### Exercise: comparing outward shift of the neighbours and maximum shift of a host atom across tin vacancies in crystals that contain tin

The following table collects the outward shift of the neighbours and maximum shift of a host atom for 14 tin vacancies in crystals that contain tin. Every entry comes from a calculation with MACE-MPA-0 in MACE.

```
crystal,crystal structure,defect,mean outward shift of neighbours (Å),max. shift of a host atom (Å)
CaSn2Pb,P2/m,"Sn vacancy (site 3 of 4), cell of 23 atoms",0.0,0.099
SiGe3Sn2N8,Cm,"Sn vacancy (4-fold site), cell of 27 atoms",0.0,0.111
TiFe2Sn,Heusler,"Sn vacancy, cell of 31 atoms",-0.1,0.122
Cu3Sn,P6_3/mmc,"Sn vacancy, cell of 23 atoms",-0.1,0.126
SiGeSn2O8,Cmm2,"Sn vacancy (site 2 of 2), cell of 23 atoms",0.1,0.132
Sn4Pb2Se3S3,Pm,"Sn vacancy (site 4 of 4), cell of 23 atoms",0.1,0.198
SiSn3O8,C2/m,"Sn vacancy (site 2 of 2), cell of 35 atoms",0.1,0.212
Na2CoSnO4,C2/m,"Sn vacancy, cell of 31 atoms",0.3,0.365
SnGeSiC,P3m1,"Sn vacancy (site 1 of 3), cell of 35 atoms",0.5,0.456
Li2SnN2,P-3m1,"Sn vacancy, cell of 44 atoms",0.2,0.543
Si3Sn,P-4m2,"Sn vacancy, cell of 31 atoms",-0.5,0.574
Sn3N4,P6_3/m,"Sn vacancy, cell of 27 atoms",0.1,0.796
Ge8Sn3C,Pm,"Sn vacancy (next to 2 Ge and 2 Sn), cell of 23 atoms",-0.6,2.166
Si3Ge5Sn2,R3m,"Sn vacancy (site 1 of 2), cell of 29 atoms",-0.7,2.241
```

There is no obvious tendency linking maximum shift of a host atom and outward shift of the neighbours among these crystals. Of all the crystals listed, the Sn vacancy in Si3Ge5Sn2 has the largest maximum shift of a host atom, 2.241 Å, while the Sn vacancy in CaSn2Pb has the smallest, 0.099 Å. If we pick out the 5 crystals that contain germanium, their mean maximum shift of a host atom is 1.021 Å, compared with 0.337 Å for the remaining ones.